### Computed work function and net spin moment per atom of selected films with (001) faces

For each of 11 films with (001) faces, the table records the work function and net spin moment per atom as calculated with PBE in Quantum ESPRESSO.

| crystal | crystal structure | film | work function (eV) | net moment per atom (μB) |
|---|---|---|---|---|
| MnO2(001) | rutile | 4.3 Å | 5.40 | 1.000 |
| Co3Ir2(001) | Immm | 19.4 Å | 4.87 | 1.096 |
| AlNi2Ru2(001) | – | 7 Å, Ni at the surface | 4.87 | 0.428 |
| Mn3SbP2(001) | – | 9 Å, Sb at the surface | 4.76 | 1.058 |
| Ni2Ag3(001) | – | 10 Å, Ni at the surface | 4.60 | 0.195 |
| Mn3Ni2O5(001) | – | 11 Å, Ni at the surface | 4.48 | 1.614 |
| Mn3Cu2O5(001) | – | 11 Å, Cu at the surface | 4.46 | 1.325 |
| Co4Ir(001) | C2/m | 5.4 Å | 4.40 | 1.573 |
| Fe(001) | bcc | 18.4 Å | 3.93 | 2.423 |
| Fe4Ni(001) | I4/mmm | 14.2 Å | 3.88 | 2.308 |
| Fe2NiO3(001) | – | 13 Å, Fe at the surface | 3.82 | 1.662 |

As a rule, though not without exceptions, the crystals whose net spin moment per atom is larger have the smaller work function. The tendency does not hold for Co3Ir2(001) and Ni2Ag3(001). With a net spin moment per atom of 1.096 μB, Co3Ir2(001) exceeds Ni2Ag3(001) (0.195 μB), while its work function of 4.87 eV is larger than the 4.60 eV of Ni2Ag3(001). The 3 crystals that contain iron have a mean net spin moment per atom of 2.131 μB, against 1.036 μB for the others. The net spin moment per atom is largest for Fe(001) and smallest for Ni2Ag3(001), the two values being 2.423 μB and 0.195 μB.